All entries in the table come from PET-MAD-S 1.6+D3(BJ) calculations in UPET 0.3.1 and give the lattice parameter a and elastic constant C13 of 11 crystals of space group R3m.

<table>
<tr><th>crystal</th><th>a (Å)</th><th>C13 (GPa)</th></tr>
<tr><td>Zn2CdHgS4</td><td>3.951</td><td>47</td></tr>
<tr><td>ScAl2InN4</td><td>3.041</td><td>90</td></tr>
<tr><td>ZnCdAsI</td><td>4.417</td><td>12</td></tr>
<tr><td>Al2Ga2InAs5</td><td>4.051</td><td>33</td></tr>
<tr><td>TiSiC2</td><td>3.175</td><td>93</td></tr>
<tr><td>Al5AsP4</td><td>3.881</td><td>39</td></tr>
<tr><td>AlGaSbP</td><td>4.069</td><td>34</td></tr>
<tr><td>YInN2</td><td>3.638</td><td>80</td></tr>
<tr><td>Mg5Se2S3</td><td>4.066</td><td>37</td></tr>
<tr><td>CdHg4Te5</td><td>4.615</td><td>30</td></tr>
<tr><td>Zn2Cd2SeS3</td><td>3.998</td><td>44</td></tr>
</table>

A higher elastic constant C13 mostly goes with a smaller lattice parameter a, though not in every case. Compared with Al5AsP4, Zn2CdHgS4 has a higher elastic constant C13 (47 GPa versus 39 GPa) and yet a larger lattice parameter a (3.951 Å versus 3.881 Å). For the 3 crystals that contain arsenic, the mean elastic constant C13 comes to 28 GPa. The other crystals average 57 GPa. Of all entries, TiSiC2 has the highest elastic constant C13, at 93 GPa, and ZnCdAsI the lowest elastic constant C13, at 12 GPa.